Table of band gap, ionisation energy and mean nearest-neighbour distance for films with (100) faces

The following table gathers 21 films with (100) faces, together with their band gap, ionisation energy and mean nearest-neighbour distance as calculated at the PBEsol level in VASP.

| crystal | crystal structure | film | band gap (eV) | ionisation energy (eV) | mean nearest-neighbour distance (Å) |
|---|---|---|---|---|---|
| CsScF4(100) | I-4m2 | 16.2 Å | 5.5 | 7.946 | 2.09 |
| SiGeO4(100) | Cmmm | 9.1 Å | 2.5 | 7.799 | 1.77 |
| MgSiO3(100) | – | 12 Å, O at the surface | 4.5 | 7.751 | 1.71 |
| Mg2Sn3O8(100) | C2/m | 14.8 Å | 2.5 | 6.424 | 2.02 |
| Sr2HfTiO6(100) | I4/m | 11.2 Å | 3.0 | 6.235 | 2.04 |
| Ga2InN3(100) | Cmc2_1 | 14.9 Å | 1.2 | 6.112 | 1.95 |
| BaZrS3(100) | Pnma | 14.2 Å | 1.2 | 5.945 | 2.58 |
| AlIn2Cu3O6(100) | C2/m | 7.0 Å | 0.2 | 5.654 | 1.85 |
| MgHg4S5(100) | I-4m2 | 4.1 Å | 1.4 | 5.637 | 2.44 |
| Sc2TeSe2(100) | I-4m2 | 8.2 Å | 0.3 | 5.450 | 2.60 |
| Zn3Te2Se(100) | Imm2 | 8.4 Å | 1.8 | 5.349 | 2.47 |
| BiSbSe3(100) | Pnma | 11.6 Å | 0.9 | 5.233 | 2.71 |
| Be4CdSe5(100) | I-4m2 | 5.6 Å | 0.8 | 5.123 | 2.23 |
| AlIn2As3(100) | I-4m2 | 6.3 Å | 0.2 | 5.005 | 2.55 |
| Sc2GeTe4(100) | I-4m2 | 5.8 Å | 0.7 | 4.960 | 2.76 |
| MgPbO2(100) | P4/nmm | 8.0 Å | 1.8 | 4.928 | 2.11 |
| ZrSeO(100) | P4/nmm | 5.5 Å | 0.8 | 4.837 | 2.31 |
| K2S3(100) | Cmc2_1 | 14.3 Å | 1.3 | 4.746 | 2.50 |
| Te2Se(100) | C2 | 14.4 Å | 0.5 | 4.685 | 2.66 |
| AlGaInSb3(100) | Imm2 | 8.9 Å | 0.6 | 4.619 | 2.68 |
| Ca4P2O(100) | I4/mmm | 4.5 Å | 1.1 | 3.076 | 2.52 |

Crystals with a higher ionisation energy tend to have a smaller mean nearest-neighbour distance. You can see an exception in BaZrS3(100) and MgPbO2(100): BaZrS3(100) has the higher ionisation energy of the two, 5.945 eV compared with 4.928 eV, and still its mean nearest-neighbour distance (2.58 Å) is larger than that of MgPbO2(100) (2.11 Å). Another counterexample is found in Sc2TeSe2(100) and ZrSeO(100), since Sc2TeSe2(100) has the higher ionisation energy of the two (5.450 eV, compared with 4.837 eV for ZrSeO(100)) and yet its mean nearest-neighbour distance, 2.60 Å, is larger than the 2.31 Å of ZrSeO(100). Although the ionisation energy of Sc2GeTe4(100) (4.960 eV) is close to that of MgPbO2(100) (4.928 eV), the mean nearest-neighbour distance is 2.76 Å for Sc2GeTe4(100) and 2.11 Å for MgPbO2(100).